# Point defects in crystals that contain tellurium compared by change in volume per atom and distance to the site's neighbours

Here you will find 17 point defects in crystals that contain tellurium, each with its change in volume per atom and distance to the site's neighbours as calculated in GPAW at the LDA level.

| crystal | crystal structure | defect | change in volume (%) | mean distance to neighbours (Å) |
|---|---|---|---|---|
| ZnHg3Te4 | P-4m2 | 16.7% Cu | −4.8 | 2.5009 |
| Ge5Te3S2 | Cm | 20% Al | −2.7 | 2.8363 |
| BiTe | P-3m1 | 16.7% Se | −2.5 | 3.0582 |
| CdTe | wurtzite | 25% Mn, +1.6% biaxial strain in the (0001) plane | −2.3 | 2.7242 |
| MnTe2 | Pa-3 | S-doped, cell of 24 atoms | −2.0 | 2.3682 |
| Li2Te | antifluorite | 6.25% As | −1.4 | 2.5893 |
| ZnCdTe2 | P-4m2 | 12.5% Ag | −1.1 | 2.6756 |
| WMoTe2Se2 | P-6m2 | 25% Sb | −1.0 | 2.8097 |
| W2Te2SeS | P3m1 | 25% Sb | −0.7 | 2.8034 |
| Cd2TeSe | P-4m2 | 25% Sb | −0.5 | 2.7034 |
| Ge2SnTe2Se | P3m1 | In-doped, cell of 24 atoms | 0.2 | 3.0214 |
| BiSbTe2Se | R3m | 12.5% I, +1.5% biaxial strain in the (0001) plane | 0.5 | 3.1667 |
| Zn3CdTe2S2 | Cmm2 | 16.7% Ga, −2% biaxial strain in the (010) plane | 0.6 | 2.5360 |
| WMoTe3S | P3m1 | 16.7% I | 0.7 | 2.8093 |
| TeSe5 | P1 | 20% Sb | 0.9 | 2.8043 |
| HfSnTeSe3 | P3m1 | 16.7% Cl | 1.0 | 2.8300 |
| Zn3CdHg2Te6 | P3m1 | Al-doped, cell of 36 atoms | 1.1 | 2.6843 |

- No clear link between the change in volume per atom and the distance to the site's neighbours shows up in these results.
- The distance to the site's neighbours ranges from 2.3682 Å for S-doped MnTe2 up to 3.1667 Å for BiSbTe2Se with 12.5% I.
- Averaged over the 4 crystals that contain zinc, the distance to the site's neighbours is 2.5992 Å. For the rest it is 2.8096 Å.